### Net spin moment per atom outside the frozen 4f shells and volume per atom across a set of crystals that contain manganese

Below, net spin moment per atom outside the frozen 4f shells and volume per atom for 9 crystals that contain manganese. All of it was calculated in VASP at the PBE level.

```
crystal               net moment per atom, without frozen 4f (μB)  volume per atom (Å³)
Tb2MnCrC4 (Pmmn)                                             0.00                  12.1
Nd3Mn20Ge6 (Fm-3m)                                           0.92                  14.9
Ho6Mn6Al16Co (Fm-3m)                                         0.46                  17.2
ErMn2Al8In2 (Cmcm)                                           0.16                  17.2
NdMn2Cu3Pb (Pnma)                                            0.00                  17.6
DyMnSi (Pnma)                                                0.00                  18.4
PrMnAl2Sn2 (Cmcm)                                            0.00                  22.0
Pr2Mn3Sn5 (Ibam)                                             0.18                  23.0
La3Er2Mn2 (C2/c)                                             0.46                  28.0
```

Knowing the net spin moment per atom outside the frozen 4f shells here tells you little about the volume per atom. The largest volume per atom belongs to La3Er2Mn2, at 28.0 Å³, and the smallest volume per atom to Tb2MnCrC4, at 12.1 Å³.